We calculated the band gaps of 17 crystals that contain boron. The method was HSE06. The calculations ran in VASP 6.6.1. The structures used here come from an earlier relaxation with LDA. The mean atomic mass was not calculated. It is taken from the formula.

```
crystal	band gap (eV)	mean atomic mass (u)
InBAs2 (R3m)	0.00	68.9
LiBTe2 (P3m1)	0.00	68.2
GaBSbAs (R3m)	0.00	69.3
NaBSe2 (P3m1)	0.28	47.9
AlGa3B2Sb5As (Cm)	0.41	78.5
AlIn3B2As6 (Cm)	0.58	70.2
Ga3B3Sb5As (Cm)	0.72	77.1
Al3BSb4 (P-4m2)	0.81	72.3
Al2Ga3BSb5As (Cm)	0.83	79.8
AlB3As2P2 (R3m)	0.92	33.9
In3BN4 (Cm)	1.05	51.4
B3SbAsP (Imm2)	1.20	43.3
B2SbAs (R3m)	1.29	54.6
AlB3P4 (P-43m)	1.62	22.9
BP (zinc blende)	1.95	20.9
Al3BN4 (P-43m)	4.66	18.5
BN (wurtzite)	6.51	12.4
```

Compare the band gap with the mean atomic mass. Where the band gap is larger, the mean atomic mass tends to be lower. An exception is Al2Ga3BSb5As. Its band gap of 0.83 eV is larger than the 0.00 eV of LiBTe2. Its mean atomic mass of 79.8 u is higher than the 68.2 u of LiBTe2. Ga3B3Sb5As and InBAs2 are another exception. Ga3B3Sb5As has the larger band gap, with 0.72 eV against 0.00 eV. Yet its mean atomic mass of 77.1 u is higher than that of InBAs2, which is 68.9 u. The mean band gap is 4.07 eV for the 3 crystals that contain nitrogen. It is 0.76 eV for the others.